# Band gap and formation energy for a set of crystals of three elements

Calculations with PBEsol in Quantum ESPRESSO 7.5 gave the band gap and formation energy of the 9 crystals of three elements in this table. The mean atomic mass follows directly from the formula and is not a calculated value.

\begin{tabular}{lrrrr}
\hline
crystal & structure & band gap (eV) & mean atomic mass (u) & formation energy (eV/atom) \\
\hline
LaNbO4 & I4\_1/a & 4.15 & 49 & -3.213 \\
Mg3Be2O5 & Imm2 & 4.08 & 17 & -2.621 \\
YScO3 & I4/mcm & 2.94 & 36 & -3.466 \\
Ba2BeO3 & Cmce & 2.89 & 55 & -2.668 \\
Sn2SeO3 & R-3m & 1.61 & 61 & -1.241 \\
Cd2Hg5S7 & R3m & 0.00 & 104 & -0.306 \\
VGaGe2 & R3m & 0.00 & 66 & 0.140 \\
Ti3Nb2N5 & I4/mmm & 0.00 & 40 & -1.660 \\
Fe2Ni5Pt & Pmm2 & 0.00 & 75 & -0.119 \\
\hline
\end{tabular}

The mean band gap is 3.13 eV among the 5 crystals that contain oxygen and 0.00 eV among the rest. Where the band gap is larger, the formation energy tends to be lower. The tendency does not hold for LaNbO4 against YScO3. With a band gap of 4.15 eV against 2.94 eV, LaNbO4 still has a formation energy of -3.213 eV/atom, which is higher than the -3.466 eV/atom of YScO3.